# Table of effective electron mass and minimum direct gap for crystals that contain molybdenum

In this experiment the effective electron mass and minimum direct gap of 8 crystals that contain molybdenum were computed with optB88-vdW, and VASP 6.6.1 was used for all runs. The table collects the results. All calculations start from structures that were relaxed earlier with PBE+D3(BJ).

```json
[
  {"crystal": "WMoTe2Se2", "structure": "Pm", "electron mass (mₑ)": 0.568, "minimum direct gap (eV)": 1.13},
  {"crystal": "WMoSe2S2", "structure": "P-6m2", "electron mass (mₑ)": 0.647, "minimum direct gap (eV)": 0.70},
  {"crystal": "Mo4SeS7", "structure": "P3m1", "electron mass (mₑ)": 0.647, "minimum direct gap (eV)": 1.26},
  {"crystal": "MoSeS", "structure": "P6_3mc", "electron mass (mₑ)": 0.550, "minimum direct gap (eV)": 1.59},
  {"crystal": "MoTeSe", "structure": "P6_3mc", "electron mass (mₑ)": 0.504, "minimum direct gap (eV)": 1.30},
  {"crystal": "MoTeSe", "structure": "R3m", "electron mass (mₑ)": 0.506, "minimum direct gap (eV)": 1.32},
  {"crystal": "W3MoTe2Se6", "structure": "Pmm2", "electron mass (mₑ)": 0.666, "minimum direct gap (eV)": 0.94},
  {"crystal": "WMoSe2S2", "structure": "P3m1", "electron mass (mₑ)": 0.520, "minimum direct gap (eV)": 1.46}
]
```

Of all crystals in the table, W3MoTe2Se6 has the largest effective electron mass, at 0.666 mₑ, and MoTeSe (P6_3mc) the smallest, at 0.504 mₑ. Crystals with a larger minimum direct gap tend to have a smaller effective electron mass. Compare MoSeS with MoTeSe (P6_3mc): although MoSeS has the larger minimum direct gap, 1.59 eV as opposed to 1.30 eV, its effective electron mass (0.550 mₑ) is larger than that of MoTeSe (P6_3mc) (0.504 mₑ).